# Table of surface energy and mean nearest-neighbour distance for films with (010) faces

For 11 films with (010) faces, the surface energy and mean nearest-neighbour distance were calculated at the PET-OMat-S+D3(BJ) level using UPET. The results are collected in the following table.

<table>
<tr><th>crystal</th><th>crystal structure</th><th>film</th><th>surface energy (J/m²)</th><th>mean nearest-neighbour distance (Å)</th></tr>
<tr><td>Al2GaAs3(010)</td><td>Imm2</td><td>12.1 Å</td><td>0.976</td><td>2.44</td></tr>
<tr><td>Si3GeO8(010)</td><td>Immm</td><td>9.0 Å</td><td>1.579</td><td>1.75</td></tr>
<tr><td>GaInAsP(010)</td><td>Cm</td><td>10.3 Å</td><td>0.675</td><td>2.44</td></tr>
<tr><td>BiSbSe3(010)</td><td>Cc</td><td>11.2 Å</td><td>0.328</td><td>2.70</td></tr>
<tr><td>BaSbBr(010)</td><td>Fdd2</td><td>10.2 Å</td><td>0.393</td><td>3.00</td></tr>
<tr><td>FeAs2(010)</td><td>Pnnm</td><td>14.7 Å</td><td>1.751</td><td>2.33</td></tr>
<tr><td>TaNbP2(010)</td><td>Imm2</td><td>8.3 Å</td><td>3.439</td><td>2.47</td></tr>
<tr><td>Li2ScBiS4(010)</td><td>C2/m</td><td>7.6 Å</td><td>0.808</td><td>2.43</td></tr>
<tr><td>ZnCd2Hg3Te3S3(010)</td><td>Cm</td><td>19.5 Å</td><td>0.322</td><td>2.53</td></tr>
<tr><td>ZnSb(010)</td><td>Pbca</td><td>3.8 Å</td><td>0.526</td><td>2.58</td></tr>
<tr><td>MgSiN2(010)</td><td>Pna2_1</td><td>6.5 Å</td><td>2.410</td><td>1.78</td></tr>
</table>

The mean nearest-neighbour distance and the surface energy tend to run in opposite directions: where the mean nearest-neighbour distance is larger, the surface energy is usually lower. Compare TaNbP2(010) and Si3GeO8(010): the mean nearest-neighbour distance is 2.47 Å for TaNbP2(010) and 1.75 Å for Si3GeO8(010), so TaNbP2(010) has the larger mean nearest-neighbour distance. Its surface energy, however, is higher: 3.439 J/m² against 1.579 J/m². Another counterexample follows from the values for BaSbBr(010) and ZnCd2Hg3Te3S3(010). The mean nearest-neighbour distance is 3.00 Å for BaSbBr(010) and 2.53 Å for ZnCd2Hg3Te3S3(010), and the surface energy is 0.393 J/m² for BaSbBr(010) and 0.322 J/m² for ZnCd2Hg3Te3S3(010), so BaSbBr(010) has the larger mean nearest-neighbour distance but its surface energy is higher.